Calculated elastic constant C33, effective hole mass, minimum direct gap and Debye temperature of crystals of space group R-3m

We calculated the elastic constant C33, effective hole mass, minimum direct gap and Debye temperature of 10 crystals of space group R-3m with PBEsol in SIESTA. The results are collected in the table.

| crystal | C33 (GPa) | hole mass (mₑ) | minimum direct gap (eV) | elastic Debye temperature (K) |
|---|---|---|---|---|
| LiAlO2 | 246.32 | 1.737 | 6.279 | 934.60 |
| KICl2 | 16.05 | 1.245 | 2.146 | 137.83 |
| RbICl2 | 18.65 | 1.216 | 2.138 | 134.85 |
| Ba2PI | 45.99 | 1.201 | 1.448 | 182.39 |
| KNaI2 | 23.83 | 0.886 | 3.764 | 146.21 |
| Li4BrCl3 | 62.41 | 0.840 | 5.136 | 388.00 |
| Ca2PCl | 57.55 | 0.694 | 1.737 | 354.88 |
| MgGeN2 | 414.12 | 0.666 | 2.535 | 820.62 |
| Ca2PBr | 56.69 | 0.666 | 1.820 | 309.58 |
| RbLuTe2 | 57.99 | 0.281 | 1.981 | 180.75 |

Of the crystals listed, LiAlO2 has the highest Debye temperature (934.60 K) and RbICl2 the lowest (134.85 K). As a tendency, the Debye temperature is higher for the crystals with a higher elastic constant C33. The tendency fails for RbLuTe2 and Ca2PBr. Although RbLuTe2 has the higher elastic constant C33, 57.99 GPa against 56.69 GPa, its Debye temperature of 180.75 K is lower than the 309.58 K of Ca2PBr. The mean Debye temperature is 150.32 K for the 4 crystals that contain iodine and 498.07 K for all others.